Band gaps of crystals of two elements

This table covers 9 crystals of two elements. The columns give band gaps, calculated with evGW@r2SCAN in VASP. Before these calculations, the structures had been relaxed with PBEsol. The mean atomic mass follows directly from the formula. It was not calculated.

<table>
<tr><th>crystal</th><th>structure</th><th>band gap (eV)</th><th>mean atomic mass (u)</th></tr>
<tr><td>LiO</td><td>P6_3/mmc</td><td>7.132</td><td>11.5</td></tr>
<tr><td>PbF2</td><td>Pnma</td><td>7.065</td><td>81.7</td></tr>
<tr><td>Y2O3</td><td>P-3m1</td><td>6.606</td><td>45.2</td></tr>
<tr><td>PbCl2</td><td>Pnma</td><td>5.771</td><td>92.7</td></tr>
<tr><td>PbBr2</td><td>Pnma</td><td>4.610</td><td>122.3</td></tr>
<tr><td>PbI2</td><td>Pnma</td><td>3.317</td><td>153.7</td></tr>
<tr><td>Y2S3</td><td>P-3m1</td><td>3.278</td><td>54.8</td></tr>
<tr><td>Y2Se3</td><td>P-3m1</td><td>2.376</td><td>82.9</td></tr>
<tr><td>Si9Ge</td><td>Imm2</td><td>1.017</td><td>32.5</td></tr>
</table>

Sorting by band gap gives no clear order in the mean atomic mass. The band gap is largest for LiO (7.132 eV) and smallest for Si9Ge (1.017 eV).